### Calculated band gaps of crystals of space group C2/m that contain silicon

Listed here are 7 crystals of space group C2/m that contain silicon with their band gaps, calculated with PBE in FLEUR. The crystal structures had been relaxed beforehand with r2SCAN. The mean atomic mass needs no calculation. It follows from the formula.

```
crystal    mean atomic mass (u)  band gap (eV)
Zr2W3Si4                     94           0.00
W3Si4Ge2                     90           0.00
Hf2SiGeO8                    49           1.72
TiNbSi4                      42           0.00
SiGe3O8                      31           2.41
ZrSi2GeO8                    29           3.03
Si3SnO8                      28           3.49
```

The 4 crystals that contain oxygen have a mean band gap of 2.66 eV. The others have a mean of 0.00 eV. Crystals with a higher mean atomic mass mostly have a smaller band gap. An exception is Hf2SiGeO8. Its mean atomic mass is higher than that of TiNbSi4 (49 u against 42 u), but its band gap is larger: 1.72 eV against 0.00 eV.

Band gaps calculated with PBE are usually smaller than measured ones.